Table of maximum zone-centre phonon frequency without LO shift, band gap and volume per atom for crystals of three elements

The table lists 10 crystals of three elements with their maximum zone-centre phonon frequency without LO shift, band gap and volume per atom. We calculate all values with vdW-DF in SIESTA.

```
crystal                    max. phonon at Γ, no LO shift (cm⁻¹)  band gap (eV)  volume per atom (Å³)
LiMgH2 (P4/mmm)                                         1385.08           0.00                12.407
B2PN (P-6m2)                                            1305.91           0.65                13.787
Al2PN (P3m1)                                             615.90           0.00                15.807
Ca2ZrO4 (I4/mmm)                                         615.34           3.09                14.996
TaZnO3 (cubic perovskite)                                518.65           0.00                12.922
TaHgO3 (cubic perovskite)                                437.60           0.00                13.383
Ba3WS6 (Fm-3m)                                           429.71           0.16                30.621
LaNiAg (P-6m2)                                           180.01           0.00                23.558
LaZnAg (P-6m2)                                           171.48           0.00                25.278
NaAuTe (P6_3/mmc)                                        166.33           0.00                28.253
```

The maximum zone-centre phonon frequency without LO shift ranges from 166.33 cm⁻¹ for NaAuTe to 1385.08 cm⁻¹ for LiMgH2. The table shows a trend. The volume per atom is usually smaller in crystals whose maximum zone-centre phonon frequency without LO shift is higher. TaHgO3 has a maximum zone-centre phonon frequency without LO shift of 437.60 cm⁻¹ and a volume per atom of 13.383 Å³. Al2PN has a higher maximum zone-centre phonon frequency without LO shift, 615.90 cm⁻¹. Its volume per atom, 15.807 Å³, is nonetheless larger. This pair goes against the trend. TaHgO3 and Ba3WS6 have nearly the same maximum zone-centre phonon frequency without LO shift, 437.60 cm⁻¹ and 429.71 cm⁻¹. Their volume per atom differs clearly: 13.383 Å³ against 30.621 Å³.